This file holds formation energy and mean nearest-neighbour distance for 10 crystals that contain silicon. The values come from PBEsol calculations run in VASP. The column for mean atomic mass is taken from the formula. No calculation was needed for it.

| crystal | structure | formation energy (eV/atom) | mean atomic mass (u) | mean nearest-neighbour distance (Å) |
|---|---|---|---|---|
| ZrSi3O8 | Pm | -2.854 | 25.3 | 1.69 |
| SiPb2N4 | Imma | 0.354 | 71.2 | 2.01 |
| SiC | WC type | 0.961 | 20.0 | 2.08 |
| Si3Sn2C | Imm2 | 0.435 | 55.6 | 2.21 |
| Co2Si | I4/mmm | -0.402 | 48.7 | 2.32 |
| TaNi2PtSi4 | Pm | -0.434 | 75.7 | 2.34 |
| SiGe | Imm2 | 0.009 | 50.4 | 2.38 |
| Ti2Pt2SiGe | Pmn2_1 | -0.964 | 97.8 | 2.49 |
| SiSn | Ama2 | 0.168 | 73.4 | 2.49 |
| W3MoSi7Ge | Pmm2 | -0.426 | 76.4 | 2.59 |

Among these crystals, the mean nearest-neighbour distance of W3MoSi7Ge is largest, at 2.59 Å. The mean nearest-neighbour distance of ZrSi3O8 is smallest, at 1.69 Å. Sorting by mean nearest-neighbour distance roughly sorts by mean atomic mass too. Crystals with a larger mean nearest-neighbour distance mostly have a higher mean atomic mass. One exception is Co2Si. It has a larger mean nearest-neighbour distance than SiPb2N4 (2.32 Å against 2.01 Å), but its mean atomic mass is lower (48.7 u against 71.2 u).